For 11 point defects in crystals that contain lanthanum, change in volume per atom and distance to the site's neighbours were calculated with PBEsol, using the unnamed plane-wave code.

| crystal | crystal structure | defect | change in volume (%) | mean distance to neighbours (Å) |
|---|---|---|---|---|
| La2SeS | P4/mmm | Te-doped, cell of 32 atoms | 1.928 | 3.14 |
| La3Au3Bi4 | I-43d | Cd-doped, cell of 40 atoms | 0.662 | 3.08 |
| La3SO3 | R-3 | As-doped, cell of 28 atoms | 1.429 | 3.03 |
| La2Zn2SbAsO2 | P4mm | In-doped, cell of 32 atoms | 1.630 | 2.89 |
| LaScPd6 | P4/mmm | Au-doped, cell of 32 atoms | 0.400 | 2.83 |
| LaGaSe2O | Pca2_1 | Ge-doped, cell of 40 atoms | 0.049 | 2.52 |
| La2CuO4 | I4/mmm | Sb-doped, cell of 35 atoms | 2.237 | 2.12 |
| LaTiO3 | Pnma | Zr-doped, cell of 40 atoms | 2.101 | 2.07 |
| LaCoO3 | R-3c | Fe-doped, cell of 40 atoms | 1.104 | 1.93 |
| La2MgGeO6 | R-3 | Si-doped, cell of 40 atoms | -1.468 | 1.81 |
| Na2La2Si3O10 | I4/mmm | 5% F | 0.852 | 1.77 |

No clear trend links the change in volume per atom to the distance to the site's neighbours in these crystals.